Here are density, maximum zone-centre phonon frequency without LO shift and minimum optical phonon frequency for 10 crystals that contain gallium. The calculations used PET-MAD-S 1.6+D3(BJ) and were carried out in UPET.

| crystal | density (g/cm³) | max. phonon at Γ, no LO shift (cm⁻¹) | min. optical phonon at Γ (cm⁻¹) |
|---|---|---|---|
| LaGaO3 (R-3c) | 7.32 | 716.1 | −36 |
| GaS (R-3m) | 3.96 | 361.5 | 76 |
| AlGa2As3 (Cmc2_1) | 4.81 | 356.9 | 66 |
| Al2GaBN4 (Cm) | 4.24 | 939.8 | 123 |
| GaB2AsN2 (Cm) | 5.41 | 899.8 | 152 |
| Ga2TeSe (P-6m2) | 5.26 | 304.2 | 17 |
| GaCuBr2Cl2 (Cm) | 4.46 | 277.3 | 32 |
| Y6AlGaN8 (C2/m) | 5.92 | 625.2 | 11 |
| GaInP2 (P3m1) | 4.52 | 359.7 | 65 |
| GaInTe3 (P6_3/mmc) | 5.93 | 218.8 | −127 |

Where the density is higher, the minimum optical phonon frequency is usually lower. GaB2AsN2 and GaCuBr2Cl2 are one exception to this. The density of GaB2AsN2 is higher (5.41 g/cm³ against 4.46 g/cm³). Its minimum optical phonon frequency is higher (152 cm⁻¹ against 32 cm⁻¹). The minimum optical phonon frequency ranges from −127 cm⁻¹ for GaInTe3 to 152 cm⁻¹ for GaB2AsN2.

In the phonon table, imaginary frequencies are listed with a minus sign. Any entry of this kind means the structure is not stable in this form.